Computed density of states near the Fermi level and defect formation energy for point defects in crystals that contain arsenic

Listed are 11 point defects in crystals that contain arsenic with their density of states near the Fermi level and defect formation energy, each calculated with r2SCAN in VASP.

| crystal | crystal structure | defect | DOS within 0.4 eV of the Fermi level (states/eV per atom) | defect formation energy (eV) |
|---|---|---|---|---|
| Ti4As3 | I-43d | Ti-on-As antisite, cell of 28 atoms | 0.76 | 5.327 |
| ZrPdAs | P-62m | As-on-Pd antisite, cell of 27 atoms | 0.47 | 1.487 |
| ZrAs | P6_3/mmc | Zr vacancy, cell of 31 atoms | 0.39 | 0.286 |
| Nb8As3P5 | Cm | P-on-Nb antisite (site 7 of 8), cell of 32 atoms | 0.35 | 4.592 |
| Ga5Sb3As2 | R3m | Ga vacancy (site 2 of 5), cell of 29 atoms | 0.28 | 3.051 |
| ThSc3As4 | Pm-3m | Sc-on-Th antisite, cell of 32 atoms | 0.25 | -0.786 |
| Ga2SbAs | R3m | As vacancy, cell of 27 atoms | 0.21 | 2.987 |
| Al2Ga2AsPN2 | P2 | Ga-on-P antisite, cell of 32 atoms | 0.15 | 2.207 |
| Sc5As4Se | I4/m | Sc vacancy (next to 5 As and 1 Se), cell of 29 atoms | 0.13 | 4.042 |
| GaB6As | C2 | B vacancy (site 12 of 12), cell of 31 atoms | 0.09 | 2.964 |
| CuAsS | Pnma | S interstitial, cell of 25 atoms | 0.06 | 1.511 |

Of the crystals listed, the Ti-on-As antisite in Ti4As3 has the highest defect formation energy, at 5.327 eV, and the Sc-on-Th antisite in ThSc3As4 the lowest defect formation energy, at -0.786 eV. In this table, the density of states near the Fermi level and the defect formation energy show no clear connection.